We report the Fermi velocity and density of states near the Fermi level of 6 crystals of three elements. The values were obtained from AM05 calculations in Elk. The crystal structures had been relaxed beforehand with a different method, PBE. The column for mean atomic mass is derived from the formula, not from the calculations.

| crystal | structure | mean Fermi velocity (×10⁵ m/s) | mean atomic mass (u) | DOS within 0.2 eV of the Fermi level (states/eV per atom) |
|---|---|---|---|---|
| Hg2AsF | P-6m2 | 5.849 | 123.8 | 0.28 |
| AlCu2Rh | P4/mmm | 6.307 | 64.2 | 0.26 |
| TiTaC2 | P4/mmm | 6.736 | 63.2 | 0.30 |
| GaBC | P-6m2 | 7.541 | 30.8 | 0.27 |
| AlInPd | half-Heusler | 11.211 | 82.7 | 0.39 |
| AlInCu | half-Heusler | 11.719 | 68.4 | 0.32 |

In most cases, the crystals with the higher density of states near the Fermi level also have the higher Fermi velocity. A departure from this pattern appears for Hg2AsF and AlCu2Rh. The density of states near the Fermi level is higher for Hg2AsF (0.28 states/eV per atom) than for AlCu2Rh (0.26 states/eV per atom), yet the Fermi velocity is lower for Hg2AsF (5.849 ×10⁵ m/s) than for AlCu2Rh (6.307 ×10⁵ m/s). Separating the 3 crystals that contain aluminium from the rest gives mean density of states near the Fermi level values of 0.32 states/eV per atom and 0.28 states/eV per atom, respectively.